## Crystals that contain indium: calculated minimum direct gaps

Below we give the minimum direct gaps for 9 crystals that contain indium, as calculated with HSE06@PBE in GPAW 26.7.0. The geometries stem from an earlier relaxation at the PBE level. Unlike the other columns, the mean atomic mass is not a calculated result. It follows from the formula alone.

```
crystal             mean atomic mass (u)  minimum direct gap (eV)
InAuS3 (C2/c)                         82                      1.4
InB3N4 (P-6m2)                        25                      1.5
In6AsP5 (R3)                          77                      0.9
Al3InAs4 (P-4m2)                      62                      1.7
In3Ru (P4_2/mnm)                     111                      1.1
AlGa6InN8 (P-42m)                     42                      2.6
Y2AlIn2N5 (Imm2)                      50                      2.4
YAlIn2N4 (I-42m)                      50                      2.4
Ca2InAgO4 (P4/mmm)                    46                      3.2
```

The minimum direct gap and the mean atomic mass run in opposite directions: where the minimum direct gap is larger, the mean atomic mass is usually lower. Y2AlIn2N5 and InB3N4 illustrate a departure: the minimum direct gap is 2.4 eV for Y2AlIn2N5 and 1.5 eV for InB3N4, but the mean atomic mass of Y2AlIn2N5 (50 u) is higher than that of InB3N4 (25 u). The table spans minimum direct gap values between 0.9 eV, for In6AsP5, and 3.2 eV, for Ca2InAgO4. These results say nothing about whether all the crystals can be made, and several of them are so far only hypothetical.